**Surface energy and density of states near the Fermi level of films with (110) faces that contain silicon**

The table gives surface energy and density of states near the Fermi level for 15 films with (110) faces that contain silicon, calculated with PBE in CP2K 2026.2.

```
crystal          crystal structure    film  surface energy (J/m²)  DOS within 0.2 eV of the Fermi level (states/eV per atom)
TiSi(110)                rock salt   5.4 Å                  1.977                                                      0.813
CoNiSi2(110)                  Pmm2   4.4 Å                  1.319                                                      0.784
HfTaSi(110)                   Fmmm   4.5 Å                  2.227                                                      0.753
HfTiSi2(110)                Pmc2_1   9.0 Å                  2.119                                                      0.728
TiTaSi4(110)                  F222   4.2 Å                  1.987                                                      0.691
CoNiSiGe(110)                 Pmm2   9.0 Å                  1.002                                                      0.646
WSiGe(110)                    I4mm  11.6 Å                  1.949                                                      0.608
HfTiSi2Ge2(110)               F222   8.7 Å                  1.854                                                      0.588
ZrTiSi4(110)                  F222   6.4 Å                  1.981                                                      0.510
ZrPtSi2(110)                Pmn2_1  10.0 Å                  1.137                                                      0.465
NiPtSi(110)           half-Heusler   9.8 Å                  1.497                                                      0.448
CoAuSi2(110)                Pmc2_1   9.0 Å                  1.169                                                      0.390
NiSi2(110)                fluorite   3.8 Å                  1.239                                                      0.328
NiPtSiGe(110)                 P4mm   4.7 Å                  0.747                                                      0.323
NiSi(110)                     Pmmn   8.9 Å                  0.943                                                      0.259
```

TiSi(110) has the highest density of states near the Fermi level in the table, 0.813 states/eV per atom. The lowest belongs to NiSi(110), with 0.259 states/eV per atom. As a rule, though not in every case, the crystals with a higher density of states near the Fermi level also have a higher surface energy. The tendency fails for CoNiSi2(110) and ZrTiSi4(110): density of states near the Fermi level 0.784 states/eV per atom against 0.510 states/eV per atom, surface energy 1.319 J/m² against 1.981 J/m². The crystal with the higher density of states near the Fermi level, CoNiSi2(110), has the lower surface energy. The tendency likewise fails for CoNiSiGe(110) against NiPtSi(110): a higher density of states near the Fermi level (0.646 states/eV per atom against 0.448 states/eV per atom) goes with a lower surface energy (1.002 J/m² against 1.497 J/m²). For the 3 crystals that contain platinum, the density of states near the Fermi level averages 0.412 states/eV per atom. The remaining crystals average 0.592 states/eV per atom.